**Formation energy and band gap in a set of crystals that contain nitrogen**

For 14 crystals that contain nitrogen, I calculated formation energy and band gap with PBEsol+D3 in SIESTA, and the table collects them. Mean atomic masses are taken from the formulas rather than calculated.

\begin{tabular}{lrrr}
\hline
crystal & mean atomic mass (u) & formation energy (eV/atom) & band gap (eV) \\
\hline
Ca2MgZnI2N2 (Cmm2) & 56.5 & -0.9893 & 0.607 \\
MgGa2GeN4 (Pmm2) & 36.6 & -0.7716 & 0.891 \\
Al6PN5 (Cm) & 21.9 & -1.3717 & 0.666 \\
Al2Ga3InN6 (P31m) & 38.5 & -0.9993 & 2.178 \\
Al5InN6 (P31m) & 27.8 & -1.4299 & 3.200 \\
Ga6SbAs3N2 (P3m1) & 66.1 & -0.1197 & 0.000 \\
In2PN (Cm) & 68.7 & -0.0543 & 0.000 \\
SiBPN4 (R3) & 18.0 & -1.0979 & 3.959 \\
Ca2ZnN2 (I4/mmm) & 34.7 & -1.0731 & 0.550 \\
LiNO2 (Imm2) & 13.2 & -1.1476 & 1.851 \\
Ca2MgCdI2N2 (Cmm2) & 62.3 & -0.9542 & 0.627 \\
Ca2MgHgI2N2 (Cmm2) & 73.4 & -0.9368 & 0.762 \\
Ga6AsP4N (P1) & 52.6 & -0.3676 & 0.178 \\
SnH5CI3N2 (Amm2) & 45.4 & -0.6608 & 0.330 \\
\hline
\end{tabular}

For Al5InN6 the formation energy is -1.4299 eV/atom, the lowest in the set, whereas In2PN reaches -0.0543 eV/atom, the highest. In general, a higher mean atomic mass comes with a higher formation energy in this table. Compare Ca2MgZnI2N2 with MgGa2GeN4: Ca2MgZnI2N2 has the higher mean atomic mass, 56.5 u against 36.6 u, while its formation energy of -0.9893 eV/atom is lower than the -0.7716 eV/atom of MgGa2GeN4. The same thing happens with Ca2MgCdI2N2 and SnH5CI3N2. Although Ca2MgCdI2N2 has a higher mean atomic mass (62.3 u vs. 45.4 u), its formation energy is lower, with -0.9542 eV/atom for Ca2MgCdI2N2 against -0.6608 eV/atom for SnH5CI3N2. In the series Ca2MgZnI2N2 -0.9893 eV/atom, Ca2MgCdI2N2 -0.9542 eV/atom, Ca2MgHgI2N2 -0.9368 eV/atom, each step down the group increases the formation energy.